## Longitudinal speed of sound and lattice parameter c in crystals of the NiAs type, calculated values

The longitudinal speed of sound and lattice parameter c shown for these 9 crystals of the NiAs type come from PET-MAD-S 1.6 calculations run in UPET 0.3.1.

<table>
<tr><th>crystal</th><th>longitudinal speed of sound (km/s)</th><th>c (Å)</th></tr>
<tr><td>SiC</td><td>11.26</td><td>4.7585</td></tr>
<tr><td>AlN</td><td>11.10</td><td>4.8558</td></tr>
<tr><td>YN</td><td>6.84</td><td>5.9813</td></tr>
<tr><td>NbS</td><td>6.56</td><td>6.6817</td></tr>
<tr><td>TaC</td><td>6.01</td><td>5.5122</td></tr>
<tr><td>AlCu</td><td>5.61</td><td>8.0709</td></tr>
<tr><td>GaAs</td><td>4.05</td><td>6.3842</td></tr>
<tr><td>InAs</td><td>3.56</td><td>6.8059</td></tr>
<tr><td>ThBi</td><td>2.90</td><td>7.7364</td></tr>
</table>

The longitudinal speed of sound ranges from 2.90 km/s for ThBi to 11.26 km/s for SiC. As a rule, the longitudinal speed of sound is lower where the lattice parameter c is larger, with some exceptions. AlCu has a larger lattice parameter c than InAs (8.0709 Å against 6.8059 Å). Its longitudinal speed of sound, at 5.61 km/s, is nevertheless higher than the 3.56 km/s of InAs.